We calculated effective hole mass, shear modulus and elastic constant C13 for 15 crystals that contain yttrium. The runs used PBEsol in VASP. Results are in the table.

\begin{tabular}{lrrrr}
\hline
crystal & structure & hole mass (mₑ) & shear modulus (GPa) & C13 (GPa) \\
\hline
YAl4N5 & I4/m & 0.46 & 146.7 & 129.5 \\
YScAl2O6 & P4/mmm & 0.68 & 137.7 & 118.0 \\
YSc2InN4 & R-3m & 0.40 & 120.0 & 98.6 \\
YScInN3 & I4mm & 0.37 & 110.8 & 121.1 \\
Y2ScInN4 & I-4m2 & 0.42 & 108.4 & 111.9 \\
YAlO3 & R3m & 3.48 & 79.7 & 145.0 \\
LaYAl2O6 & P-3m1 & 1.69 & 64.7 & 146.2 \\
YGa2InN4 & P-42m & 1.66 & 50.7 & 125.0 \\
YScIn2N4 & P3m1 & 1.12 & 37.3 & 106.7 \\
YInN2 & P-4m2 & 0.99 & 33.4 & 109.0 \\
Y2SeO2 & I4/mmm & 0.54 & 31.5 & 39.9 \\
YAgSe2 & P3m1 & 0.39 & 15.4 & 47.0 \\
Y2Se3 & P-3m1 & 0.26 & 14.5 & 53.0 \\
LaYSe3 & P3m1 & 0.30 & 14.4 & 49.6 \\
Cs2YAgCl6 & P4/mmm & 0.54 & 10.5 & 10.4 \\
\hline
\end{tabular}

In most cases, a higher elastic constant C13 goes with a higher shear modulus. LaYAl2O6 and YScAl2O6 do not fit. With 146.2 GPa against 118.0 GPa, LaYAl2O6 has the higher elastic constant C13. Its shear modulus, 64.7 GPa, is nonetheless lower than that of YScAl2O6, 137.7 GPa.

The shear modulus ranges from 10.5 GPa for Cs2YAgCl6 to 146.7 GPa for YAl4N5. Grouped by whether they contain selenium: mean shear modulus is 18.9 GPa for the 4 that do and 81.8 GPa for those that do not.